The 6 crystals of space group Pmm2 that contain tin below are listed with their lattice parameter b and lattice parameter c, computed by vdW-DF-C09 in SIESTA.

```
crystal	b (Å)	c (Å)
NbAg5Sn2	5.833	5.4074
Cu3Au3Sn2	5.855	5.2148
Sn2SeS	5.926	4.1960
HfAg5Sn2	5.956	5.3606
Cu3Ag3Sn2	5.798	4.9892
ZrAg5Sn2	6.004	5.3406
```

No clear relation between lattice parameter b and lattice parameter c appears in this table. Of the crystals listed, ZrAg5Sn2 has the largest lattice parameter b (6.004 Å) and Cu3Ag3Sn2 the smallest (5.798 Å).